### Calculated values: volume per atom, electronic permittivity and density of crystals that contain selenium

Below are 7 crystals that contain selenium with their volume per atom, electronic permittivity and density. The values come from calculations with r2SCAN+D4, run in the unnamed plane-wave code.

```
crystal         structure  volume per atom (Å³)  electronic relative permittivity  density (g/cm³)
Mg3Zn2CdSe3S3        P31m                23.439                               4.9            3.833
Mg2TeSe            P4/mmm                23.244                               6.6            4.558
LiGaSeS        I2_12_12_1                21.253                               5.0            3.666
MgSe            NiAs type                20.311                               5.8            4.222
MgSe            rock salt                20.244                               5.8            4.236
Zn4SeS3             P-43m                20.095                               5.7            4.511
Mg6SeS5             P-62m                17.956                               5.1            2.968
```

The density ranges from 2.968 g/cm³ for Mg6SeS5 to 4.558 g/cm³ for Mg2TeSe. A higher density goes with a higher electronic permittivity in most cases here. Mg3Zn2CdSe3S3 and Mg6SeS5 go against this. The density of Mg3Zn2CdSe3S3 is higher, 3.833 g/cm³ against 2.968 g/cm³. Yet its electronic permittivity is lower, 4.9 against 5.1. Averaged over the 4 crystals that contain sulfur, the density is 3.744 g/cm³. For the others it is 4.339 g/cm³.